Calculated band gaps of crystals that contain sulfur

The table lists the band gaps of 10 crystals that contain sulfur, calculated with rev-vdW-DF2 in CP2K. These calculations were performed on structures previously relaxed with PBEsol. The mean atomic mass column was determined from the composition alone and did not depend on the calculations.

| crystal | band gap (eV) | mean atomic mass (u) |
|---|---|---|
| GeS2 (I-42d) | 2.40 | 45.6 |
| Na2LiY3S6 (C2/m) | 2.21 | 42.7 |
| MgZnSeS (R3m) | 1.53 | 50.2 |
| CdZnS2 (P6_3mc) | 1.26 | 60.5 |
| Hf2SN2 (P-3m1) | 0.91 | 83.4 |
| Cd3Pb2SeS4 (Imm2) | 0.90 | 95.9 |
| Mg2Zn5Te6S (R3m) | 0.67 | 83.8 |
| BaCu2S2 (I4/mmm) | 0.23 | 65.7 |
| Ti2SeS (Imm2) | 0.00 | 51.7 |
| Ag8S (Immm) | 0.00 | 99.4 |

On the whole, the band gap and the mean atomic mass moved in opposite directions: crystals whose band gap was larger mostly had a lower mean atomic mass. For Cd3Pb2SeS4 and Ti2SeS, the relation was reversed: Cd3Pb2SeS4 had the larger band gap (0.90 eV, compared with 0.00 eV), yet its mean atomic mass (95.9 u) was higher than that of Ti2SeS (51.7 u). These calculations did not establish whether every crystal listed can be synthesised. Some are known only as hypothetical structures.